The table below lists the minimum direct gap, mean nearest-neighbour distance and formation energy of 8 crystals of space group R-3m, all calculated with PBE+D3(BJ) in CP2K 2026.2.

```json
[
  {"crystal": "MgZnO2", "minimum direct gap (eV)": 2.759, "mean nearest-neighbour distance (Å)": 2.13, "formation energy (eV/atom)": -2.069},
  {"crystal": "BaHgO2", "minimum direct gap (eV)": 2.844, "mean nearest-neighbour distance (Å)": 2.18, "formation energy (eV/atom)": -1.649},
  {"crystal": "MgS2", "minimum direct gap (eV)": 1.059, "mean nearest-neighbour distance (Å)": 2.26, "formation energy (eV/atom)": -0.944},
  {"crystal": "LiBiO2", "minimum direct gap (eV)": 1.343, "mean nearest-neighbour distance (Å)": 2.37, "formation energy (eV/atom)": -1.355},
  {"crystal": "KBiO2", "minimum direct gap (eV)": 1.666, "mean nearest-neighbour distance (Å)": 2.54, "formation energy (eV/atom)": -1.374},
  {"crystal": "Sr2NCl", "minimum direct gap (eV)": 1.894, "mean nearest-neighbour distance (Å)": 2.74, "formation energy (eV/atom)": -1.586},
  {"crystal": "Sr2BrN", "minimum direct gap (eV)": 1.929, "mean nearest-neighbour distance (Å)": 2.78, "formation energy (eV/atom)": -1.486},
  {"crystal": "KNaCl2", "minimum direct gap (eV)": 5.099, "mean nearest-neighbour distance (Å)": 2.92, "formation energy (eV/atom)": -2.061}
]
```

There is no obvious link between minimum direct gap and mean nearest-neighbour distance among these crystals. The largest mean nearest-neighbour distance in the table belongs to KNaCl2 (2.92 Å). The smallest mean nearest-neighbour distance belongs to MgZnO2 (2.13 Å).